**Table of elastic constant C12 and minimum optical phonon frequency for crystals that contain bismuth**

Here you find 9 crystals that contain bismuth with their elastic constant C12 and minimum optical phonon frequency, each calculated with PBEsol in GPAW.

```
crystal,structure,C12 (GPa),min. optical phonon at Γ (cm⁻¹)
InBi,P4/nmm,44,42.2
YNiBi,half-Heusler,43,153.0
Al3Bi2As,P3m1,35,30.6
Al2InBi3,P3m1,29,24.0
Li3Bi,Fm-3m,25,167.2
RbBiTe2,P6_3/mmc,19,22.7
Na3Bi,P6_3/mmc,14,33.0
BaLiBi,P6_3/mmc,12,53.2
CsNa2Bi,Heusler,8,52.8
```

The elastic constant C12 ranges from 8 GPa for CsNa2Bi up to 44 GPa for InBi. Knowing the minimum optical phonon frequency of a crystal here tells you little about its elastic constant C12.